We calculate the density of states near the Fermi level and work function of 18 films that contain nickel with r2SCAN+rVV10 in VASP, and the following table reports the results. The crystal structures used here come from an earlier relaxation with PBE.

| crystal | crystal structure | film | DOS within 0.2 eV of the Fermi level (states/eV per atom) | work function (eV) |
|---|---|---|---|---|
| TiAl3Ni2(10-10) | P-3m1 | 7.2 Å | 0.85 | 4.320 |
| Fe3Ni2(001) | C2/m | 16.5 Å | 0.80 | 4.556 |
| Fe3Co2Ni(010) | Cmmm | 11.7 Å | 0.77 | 4.858 |
| Ni3S2(10-11) | R32 | 4.1 Å | 0.73 | 4.749 |
| TiZnNiCu(110) | P4mm | 6.5 Å | 0.69 | 4.436 |
| LaNiSi2(001) | Cmcm | 4.1 Å | 0.68 | 3.753 |
| NiAs(10-10) | NiAs type | 9.5 Å | 0.67 | 5.069 |
| Ni2PI(100) | Pmn2_1 | 7.0 Å | 0.63 | 4.536 |
| NiPtGe2(010) | Pmc2_1 | 6.1 Å | 0.61 | 4.835 |
| Mg2Ni7S6(10-11) | – | 12 Å, Mg at the surface | 0.54 | 4.462 |
| NiSb2(001) | Pnnm | 5.8 Å | 0.53 | 4.657 |
| CoNiSiGe(100) | P2_1 | 13.7 Å | 0.52 | 4.741 |
| NiCu4(001) | C2/m | 5.4 Å | 0.51 | 4.531 |
| Al3Ni(11-20) | R-3m | 7.2 Å | 0.45 | 4.353 |
| TiNiSi2(100) | Pmn2_1 | 7.6 Å | 0.42 | 4.413 |
| TiCoNiSi6(100) | I4mm | 7.3 Å | 0.36 | 4.783 |
| LaNi2B2C(100) | I4/mmm | 7.6 Å | 0.36 | 3.826 |
| NiB(001) | Cmcm | 8.9 Å | 0.29 | 5.285 |

The work function spans a range from 3.753 eV for LaNiSi2(001) to 5.285 eV for NiB(001). Knowing the work function of a crystal in this table tells little about its density of states near the Fermi level. Consider Ni3S2(10-11) and TiCoNiSi6(100). Their work function nearly coincides at 4.749 eV and 4.783 eV, while the density of states near the Fermi level takes the distinct values 0.73 states/eV per atom and 0.36 states/eV per atom.